# A survey of elastic constant C44 and lattice parameter c in crystals with the rutile structure that contain oxygen

This table gathers the elastic constant C44 and lattice parameter c of 9 crystals with the rutile structure that contain oxygen, all computed at the PET-MAD-S 1.6 level with UPET.

| crystal | C44 (GPa) | c (Å) |
|---|---|---|
| SiO2 | 256 | 2.667 |
| WO2 | 156 | 2.687 |
| GeO2 | 156 | 2.870 |
| NbO2 | 94 | 2.912 |
| TiO2 | 122 | 2.951 |
| RuO2 | 120 | 3.110 |
| SnO2 | 99 | 3.206 |
| HfO2 | 109 | 3.230 |
| PbO2 | 45 | 3.397 |

Crystals with a larger lattice parameter c tend, on the whole, to have a lower elastic constant C44. The tendency does not hold everywhere. For RuO2, the lattice parameter c is 3.110 Å, above the 2.912 Å of NbO2, but the elastic constant C44 of RuO2, 120 GPa, is higher than that of NbO2, 94 GPa.